## Computed interlayer binding energy, mean nearest-neighbour distance and layer spacing of sheets that contain germanium

The interlayer binding energy, mean nearest-neighbour distance and layer spacing of 8 sheets that contain germanium were calculated with rev-vdW-DF2 in VASP 6.6.1 and are gathered in the table that follows.

```
crystal,form,binding energy of the two layers (J/m²),mean nearest-neighbour distance (Å),layer spacing (Å)
GeC,"parallel, C over C",0.17,1.865,4.156
GeSb2S4,"parallel, S over Ge",0.30,2.657,12.980
GeBiSbS4,"turned 180°, S over Ge",0.32,2.679,12.859
GeSb2Se4,"parallel, Se over Ge",0.31,2.786,13.440
GeBiSbSe4,"turned 180°, Se over Se",0.19,2.805,14.120
GeSb2Te4,"turned 180°, Te over Sb",0.35,2.984,14.067
GeBi2Te3Se,"parallel, Te over Bi",0.30,2.998,14.218
GeBiSbTe4,"turned 180°, Te over Te",0.19,3.003,15.199
```

Sorting the table by mean nearest-neighbour distance shows the layer spacing changing in the same direction in most cases, if not in all. Among the crystals that break the pattern are GeBiSbS4 and GeSb2S4, where a larger mean nearest-neighbour distance for GeBiSbS4 (2.679 Å against 2.657 Å) goes with a smaller layer spacing (12.859 Å against 12.980 Å). Of the crystals in the table, GeBiSbTe4 has the largest mean nearest-neighbour distance, at 3.003 Å, and GeC has the smallest, at 1.865 Å.